**Density and volume per atom of crystals that contain arsenic**

For 12 crystals that contain arsenic we calculated the density and volume per atom with LDA, using CP2K, and the results are collected in the following table. Note for the mean atomic mass: it comes from the formula alone, not from the calculations.

| crystal | structure | density (g/cm³) | volume per atom (Å³) | mean atomic mass (u) |
|---|---|---|---|---|
| Al3B3AsN5 | Amm2 | 3.2 | 11.3 | 21.53 |
| Al3GaAsP3 | R3m | 3.2 | 20.5 | 39.81 |
| KSnAs | P6_3mc | 4.4 | 29.4 | 77.58 |
| Al2GaAs2N5 | R3m | 4.5 | 12.6 | 34.36 |
| GaAlAs2 | Pmc2_1 | 4.6 | 22.3 | 61.64 |
| Ga4SbAsP2 | I-4 | 5.0 | 22.1 | 67.19 |
| CuAsS | Pnma | 5.1 | 18.5 | 56.84 |
| Al4Sb3As | Pm-3m | 5.3 | 21.5 | 68.52 |
| ZnSnAs2 | R3m | 5.7 | 24.2 | 83.48 |
| GaBSbAs | P3m1 | 6.0 | 19.1 | 69.30 |
| Sb3AsTe5Se | Cm | 6.5 | 29.3 | 115.72 |
| BiAsTe3 | C2/m | 7.2 | 30.6 | 133.34 |

Crystals with a higher density mostly have a higher mean atomic mass as well. Not every pair fits. CuAsS has a density of 5.1 g/cm³ and KSnAs one of 4.4 g/cm³, so the density of CuAsS is higher, but the mean atomic mass of CuAsS is lower: 56.84 u, compared with 77.58 u for KSnAs. The lower density of KSnAs compared with CuAsS comes from the space its atoms occupy. Its volume per atom is 29.4 Å³, against 18.5 Å³ for CuAsS, and since density is the mean atomic mass over the volume per atom, this outweighs the heavier atoms of KSnAs.

It is worth keeping in mind that such calculations cannot tell us whether each of these crystals can be made, and a few exist only on paper.